The values in the following table are the electron affinity, ionisation energy and band gap of 6 single layers. I obtained them from PW91 calculations carried out in PySCF. The structures used here had been relaxed beforehand with PBEsol, not with the method of the calculations themselves.

\begin{tabular}{lrrr}
\hline
crystal & electron affinity (eV) & ionisation energy (eV) & band gap (eV) \\
\hline
CuBrCl & 5.8 & 6.6 & 0.822 \\
HgBiSe2S & 4.6 & 5.3 & 0.710 \\
Bi3SbTe6 & 4.4 & 5.2 & 0.881 \\
BiSbTe2S & 4.4 & 5.2 & 0.849 \\
WMoSe4 & 3.6 & 5.2 & 1.577 \\
WMoTe2Se2 & 3.5 & 4.9 & 1.340 \\
\hline
\end{tabular}

I find the highest ionisation energy for CuBrCl and the lowest for WMoTe2Se2, at 6.6 eV and 4.9 eV respectively. A higher ionisation energy mostly goes with a larger electron affinity in this table. Among the crystals that contain tellurium, 3 in all, the ionisation energy averages 5.1 eV. The remaining crystals average 5.7 eV.